Density and volume per atom across crystals that contain molybdenum

We calculate the density and volume per atom of 21 crystals that contain molybdenum with PBE, using VASP, and collect the results below.

\begin{tabular}{lrr}
\hline
crystal & density (g/cm³) & volume per atom (Å³) \\
\hline
SrMg6Mo (P4/mmm) & 2.9 & 23.5 \\
MoH6 (F222) & 3.0 & 8.1 \\
MoSi7 (C2) & 3.9 & 15.5 \\
MoH3 (P6mm) & 5.4 & 7.6 \\
Mo2Si5 (P6\_3/mmc) & 5.6 & 14.1 \\
CrMo2Si6 (Immm) & 5.8 & 13.1 \\
MoSi2 (P6\_222) & 6.2 & 13.5 \\
TlMoS2 (P4/mmm) & 6.4 & 23.7 \\
MoSe3 (P4/mmm) & 6.5 & 21.1 \\
Ga3Mo3Cl (Pm-3m) & 6.8 & 18.7 \\
MoTe2 (C2/m) & 7.0 & 27.8 \\
Mo3N4 (Pm-3m) & 7.7 & 10.6 \\
ScMo3 (Cu3Au type) & 8.0 & 17.2 \\
NbMo3Te2 (P6/mmm) & 9.0 & 19.6 \\
Mo2C (Pbcn) & 9.0 & 12.5 \\
Mo5Te (P6/mmm) & 9.2 & 18.2 \\
Al4W5Mo7 (Cm) & 11.3 & 15.7 \\
Ru2Mo (P-62m) & 11.4 & 14.4 \\
Ta2Mo (Immm) & 12.4 & 20.5 \\
Tl3Mo (Cu3Au type) & 12.6 & 23.3 \\
W3Mo2 (Fmmm) & 15.4 & 16.0 \\
\hline
\end{tabular}

The volume per atom ranges from 7.6 Å³ for MoH3 up to 27.8 Å³ for MoTe2. We see no clear trend linking the volume per atom to the density in these data. Density is the ratio of mean atomic mass to volume per atom. In units of u and Å³, this ratio times 1.6605 gives the density in g/cm³. PBE tends to give slightly larger volumes than measured, and therefore slightly lower densities.